This page collects the elastic constant C13 and estimated Vickers hardness of 20 crystals that contain arsenic, as calculated with PET-OMat-S+D3(BJ) in UPET 0.3.1.

```
crystal     structure  C13 (GPa)  estimated Vickers hardness (GPa)
B4Sb2AsP        I-42m       69.5                                15
Al2BAsP2        I-4m2       72.1                                 8
Al4AsP3           R3m       44.6                                 7
Ga2AsP           P3m1       29.1                                 7
Ga4InAsP4         I-4       56.4                                 6
Al2AsP           P3m1       38.9                                 6
Al3Ga3As5P       P3m1       36.0                                 6
Al4GaAs4P         R3m       38.3                                 6
AlGa4As5          I-4       49.6                                 6
Al2InAsP2       I-4m2       59.2                                 6
Ga4InAs4P         I-4       48.7                                 6
Al2GaSbAs2       P3m1       33.7                                 5
Ga4InAs5          I-4       47.5                                 5
Ga5Sb4As          I-4       39.5                                 5
GaIn5As5P        P3m1       31.6                                 4
In4As3P           R3m       31.6                                 4
In3As2P        P6_3mc       30.6                                 4
In6As5N          P31m       34.3                                 4
InAs         wurtzite       27.7                                 4
AlIn3Sb3As        R3m       27.6                                 3
```

Of all the entries, Al2BAsP2 comes out with the highest elastic constant C13 (72.1 GPa) and AlIn3Sb3As with the lowest elastic constant C13 (27.6 GPa). The elastic constant C13 and the estimated Vickers hardness go roughly together in this table, in that a higher elastic constant C13 usually comes with a higher estimated Vickers hardness. One exception is Ga4InAs5 against Ga2AsP: Ga4InAs5 has the higher elastic constant C13 (47.5 GPa against 29.1 GPa), yet its estimated Vickers hardness is lower, at 5 GPa compared with 7 GPa.